Elastic constant C12, shear modulus and density of crystals of two elements

The table below holds calculated values of elastic constant C12, shear modulus and density for 15 crystals of two elements. All of them come from SevenNet-l3i5 runs in SevenNet.

| crystal | structure | C12 (GPa) | shear modulus (GPa) | density (g/cm³) |
|---|---|---|---|---|
| NaCl | rock salt | 14 | 14 | 2.106 |
| Sr2Si | antifluorite | 15 | 15 | 2.970 |
| CdSe | rock salt | 46 | 27 | 6.689 |
| Mg2Pt | P6_222 | 63 | 20 | 7.051 |
| CdO | zinc blende | 94 | 20 | 6.223 |
| Nb8C5 | R-3m | 112 | 86 | 7.530 |
| Sc6O | P-31m | 113 | 41 | 3.341 |
| VC | rock salt | 124 | 151 | 5.802 |
| Fe3Pd | Cu3Au type | 139 | 25 | 8.726 |
| Co2Cu3 | R-3m | 150 | 48 | 8.901 |
| Co3Pt | Cu3Au type | 164 | 100 | 12.666 |
| GaRu | CsCl type | 167 | 34 | 10.146 |
| Ni3Si | Cu3Au type | 174 | 79 | 7.929 |
| NbMo | CsCl type | 188 | 42 | 9.187 |
| CuRu3 | R-3m | 235 | 79 | 11.010 |

Of all entries, CuRu3 reaches the highest elastic constant C12 (235 GPa), while NaCl stays at the lowest (14 GPa). Crystals with a higher density mostly have a higher elastic constant C12 as well. CdSe and Sc6O go against this tendency: CdSe has the higher density (6.689 g/cm³ against 3.341 g/cm³), yet its elastic constant C12 is lower (46 GPa against 113 GPa).